Volume per atom and lattice parameter c for a set of crystals of space group Cmmm that contain nitrogen

Using r2SCAN in the unnamed code, we obtained the volume per atom and lattice parameter c of 12 crystals of space group Cmmm that contain nitrogen. The table shows them.

| crystal | volume per atom (Å³) | c (Å) |
|---|---|---|
| YIn3N4 | 13.121 | 3.3659 |
| ScAlN2 | 12.836 | 3.2823 |
| Hf3CN2 | 11.885 | 4.5610 |
| YSc4GaN6 | 11.728 | 4.5578 |
| Zr3NbN4 | 11.710 | 3.2161 |
| Zr3MoN4 | 11.558 | 3.2203 |
| ZrHf2NbN4 | 11.486 | 3.1906 |
| Sc4AlInN6 | 11.163 | 4.4724 |
| YGa3N4 | 10.774 | 3.1770 |
| Ti2TaNbN4 | 10.139 | 3.0645 |
| Ti2NbMoN4 | 9.973 | 3.0597 |
| Ti2NbVN4 | 9.592 | 3.0073 |

The largest volume per atom in the table belongs to YIn3N4 (13.121 Å³). The smallest volume per atom belongs to Ti2NbVN4 (9.592 Å³). A trend links the two properties. When the volume per atom is larger, the lattice parameter c is usually larger as well. An exception is Zr3NbN4. Its volume per atom of 11.710 Å³ is larger than the 11.163 Å³ of Sc4AlInN6. Its lattice parameter c of 3.2161 Å is smaller than the 4.4724 Å of Sc4AlInN6. Compare YSc4GaN6 and Zr3NbN4. Their volumes per atom, 11.728 Å³ and 11.710 Å³, are almost equal. Their lattice parameters c, 4.5578 Å and 3.2161 Å, are clearly different. The 3 crystals that contain titanium have a mean volume per atom of 9.901 Å³. The others have a mean of 11.807 Å³.